Density, lattice parameter a and formation energy of crystals of space group Pm-3n

For 12 crystals of space group Pm-3n we calculated the density, lattice parameter a and formation energy with PBE in VASP 6.6.1, and the results are gathered in the table below. The mean atomic mass is not a result of the calculations but follows directly from the chemical formula.

| crystal | mean atomic mass (u) | density (g/cm³) | a (Å) | formation energy (eV/atom) |
|---|---|---|---|---|
| MgO | 20.2 | 2.25 | 5.627 | -2.60 |
| ZnNi3O4 | 38.2 | 6.59 | 5.361 | -0.88 |
| V3Si | 45.2 | 5.78 | 4.702 | -0.47 |
| Cr3Si | 46.0 | 6.70 | 4.501 | -0.35 |
| V3Ge | 56.4 | 6.92 | 4.765 | -0.34 |
| Mn3Ga | 58.6 | 8.44 | 4.519 | 0.00 |
| TiMo3 | 83.9 | 8.69 | 5.043 | 0.00 |
| Nb3Au | 118.9 | 11.04 | 5.231 | -0.11 |
| IrMo3 | 120.0 | 12.82 | 4.991 | -0.10 |
| In3Au | 135.4 | 9.06 | 5.832 | 0.00 |
| Ta3Ge | 153.9 | 14.73 | 5.177 | -0.15 |
| TcW3 | 162.1 | 17.18 | 5.007 | 0.05 |

As a rule of thumb for this table, a higher formation energy goes along with a higher mean atomic mass, though not in every case. One exception to this is Mn3Ga, which has a higher formation energy than Ta3Ge (0.00 eV/atom against -0.15 eV/atom), yet its mean atomic mass of 58.6 u is lower than the 153.9 u of Ta3Ge. Looking at the formation energy, the values span from -2.60 eV/atom for MgO to 0.05 eV/atom for TcW3.